## Computed density of states near the Fermi level and degree of spin polarisation near the Fermi level across crystals that contain ruthenium

For 7 crystals that contain ruthenium, density of states near the Fermi level and degree of spin polarisation near the Fermi level were computed with Quantum ESPRESSO at the WC level and are collected below. The formula alone determines the mean atomic mass listed in the table.

| crystal | structure | DOS within 0.2 eV of the Fermi level (states/eV per atom) | mean atomic mass (u) | degree of spin polarisation (%) |
|---|---|---|---|---|
| TaRuPb2O6 | P4/mmm | 0.273 | 79.2 | 52.40 |
| MnCoRuSi | F-43m | 0.520 | 60.8 | 97.45 |
| SrRuO3 | cubic perovskite | 0.565 | 47.3 | 7.24 |
| LaRu2BiO6 | R32 | 0.616 | 64.6 | 44.84 |
| MnCoNiRu | Pmmm | 1.345 | 68.4 | 37.68 |
| CoNiPdRu | Pmmm | 1.459 | 81.3 | 11.75 |
| CoNiPtRu | Pmmm | 1.573 | 103.4 | 4.73 |

Across the set, degree of spin polarisation near the Fermi level spans 4.73 % (CoNiPtRu) to 97.45 % (MnCoRuSi). In general, degree of spin polarisation near the Fermi level falls as density of states near the Fermi level rises in this set. Compared with SrRuO3, MnCoNiRu has a higher density of states near the Fermi level (1.345 states/eV per atom versus 0.565 states/eV per atom) and yet a higher degree of spin polarisation near the Fermi level (37.68 % versus 7.24 %). The 3 crystals that contain nickel have a mean degree of spin polarisation near the Fermi level of 18.05 %, the others 50.48 %.